# Table of change in volume per atom and distance to the site's neighbours for silver-doped crystals

For 14 silver-doped crystals, the change in volume per atom and distance to the site's neighbours were calculated with PBEsol, using VASP 6.6.1. The results are given in the table below.

| crystal | crystal structure | defect | change in volume (%) | mean distance to neighbours (Å) |
|---|---|---|---|---|
| In | fcc | Ag-doped, cell of 27 atoms | −1.50 | 3.225 |
| MgTe | I4/mmm | Ag-doped, +1.5% biaxial strain in the (001) plane, cell of 32 atoms | −0.23 | 2.980 |
| Cs2Mg2I3Br3 | P-6m2 | Ag-doped, cell of 30 atoms | −0.89 | 2.838 |
| AuPd | R-3m | Ag-doped, −0.5% biaxial strain in the (0001) plane, cell of 32 atoms | −0.05 | 2.806 |
| CdS | rock salt | Ag-doped, cell of 32 atoms | −0.65 | 2.697 |
| ZrPtGe | half-Heusler | Ag-doped, cell of 24 atoms | 0.61 | 2.686 |
| Cd2HgTe2Se | P3m1 | Ag-doped, cell of 24 atoms | −1.24 | 2.678 |
| ZnCd7Se8 | P3m1 | Ag-doped, cell of 48 atoms | −0.50 | 2.572 |
| LaOs4As12 | Im-3 | Ag-doped, cell of 34 atoms | 1.24 | 2.567 |
| ZnS | P6_3mc | Ag-doped, cell of 36 atoms | 0.70 | 2.441 |
| Mg2SiSnN4 | I-4 | Ag-doped, cell of 32 atoms | 0.93 | 2.221 |
| ZnAlGaO4 | Imma | Ag-doped, cell of 28 atoms | 2.53 | 2.102 |
| CsCuO | Cmcm | Ag-doped, cell of 36 atoms | 1.25 | 2.046 |
| Si3SnO8 | Cmmm | Ag-doped, cell of 24 atoms | 7.06 | 2.024 |

The largest distance to the site's neighbours in the table belongs to Ag-doped In, at 3.225 Å, and the smallest to Ag-doped Si3SnO8, at 2.024 Å. The change in volume per atom broadly runs against the distance to the site's neighbours: where the distance to the site's neighbours is larger, the change in volume per atom is mostly smaller. The tendency does not hold for every pair. For Ag-doped MgTe, the distance to the site's neighbours is larger than for Ag-doped Cd2HgTe2Se (2.980 Å and 2.678 Å), but the change in volume per atom is larger (−0.23 % and −1.24 %). Averaged over the 3 crystals that contain oxygen, the distance to the site's neighbours is 2.057 Å. For the remaining crystals the mean is 2.701 Å. For Ag-doped CsCuO and Ag-doped Si3SnO8, the distance to the site's neighbours is nearly equal (2.046 Å and 2.024 Å), while the change in volume per atom differs markedly (1.25 % and 7.06 %).